Below are mean nearest-neighbour distance, formation energy and density of 11 crystals that contain vanadium. We calculated them with UPET 0.3.1 at the PET-OMat-S level. The mean atomic mass is not a calculated result. It follows from the formula.

```json
[
  {"crystal": "Hf2Ti2VN5 (I4/mmm)", "mean atomic mass (u)": 57.37, "mean nearest-neighbour distance (Å)": 2.09, "formation energy (eV/atom)": -1.614, "density (g/cm³)": 9.11},
  {"crystal": "Ta2V3CN4 (P3m1)", "mean atomic mass (u)": 58.28, "mean nearest-neighbour distance (Å)": 2.12, "formation energy (eV/atom)": -0.988, "density (g/cm³)": 9.97},
  {"crystal": "Ta2NbV2C5 (Immm)", "mean atomic mass (u)": 61.67, "mean nearest-neighbour distance (Å)": 2.16, "formation energy (eV/atom)": -0.506, "density (g/cm³)": 9.73},
  {"crystal": "V5SiB2 (I4/mcm)", "mean atomic mass (u)": 38.05, "mean nearest-neighbour distance (Å)": 2.19, "formation energy (eV/atom)": -0.690, "density (g/cm³)": 5.62},
  {"crystal": "V3Co2NiSi3 (P3m1)", "mean atomic mass (u)": 45.96, "mean nearest-neighbour distance (Å)": 2.33, "formation energy (eV/atom)": -0.294, "density (g/cm³)": 5.63},
  {"crystal": "HfV2Co2 (I4/mmm)", "mean atomic mass (u)": 79.65, "mean nearest-neighbour distance (Å)": 2.43, "formation energy (eV/atom)": 0.059, "density (g/cm³)": 9.04},
  {"crystal": "VCo3NiMo (C2)", "mean atomic mass (u)": 63.73, "mean nearest-neighbour distance (Å)": 2.51, "formation energy (eV/atom)": -0.041, "density (g/cm³)": 9.00},
  {"crystal": "NbV3Si3Ge (Pm)", "mean atomic mass (u)": 50.33, "mean nearest-neighbour distance (Å)": 2.55, "formation energy (eV/atom)": -0.273, "density (g/cm³)": 5.82},
  {"crystal": "V3Re (P4/mmm)", "mean atomic mass (u)": 84.76, "mean nearest-neighbour distance (Å)": 2.61, "formation energy (eV/atom)": -0.260, "density (g/cm³)": 10.28},
  {"crystal": "VAl3 (I4/mmm)", "mean atomic mass (u)": 32.97, "mean nearest-neighbour distance (Å)": 2.66, "formation energy (eV/atom)": -0.284, "density (g/cm³)": 3.72},
  {"crystal": "VW2 (I4/mmm)", "mean atomic mass (u)": 139.54, "mean nearest-neighbour distance (Å)": 2.69, "formation energy (eV/atom)": -0.087, "density (g/cm³)": 15.26}
]
```

In this table, formation energy and mean nearest-neighbour distance tend to rise together. Compare HfV2Co2 (formation energy 0.059 eV/atom, mean nearest-neighbour distance 2.43 Å) with VAl3 (formation energy -0.284 eV/atom, mean nearest-neighbour distance 2.66 Å). Here the crystal with the higher formation energy has the smaller mean nearest-neighbour distance. The largest mean nearest-neighbour distance in the table belongs to VW2, at 2.69 Å. The smallest belongs to Hf2Ti2VN5, at 2.09 Å.

Whether each of these crystals can be made is an open question here. These calculations do not answer it. Some have never been made.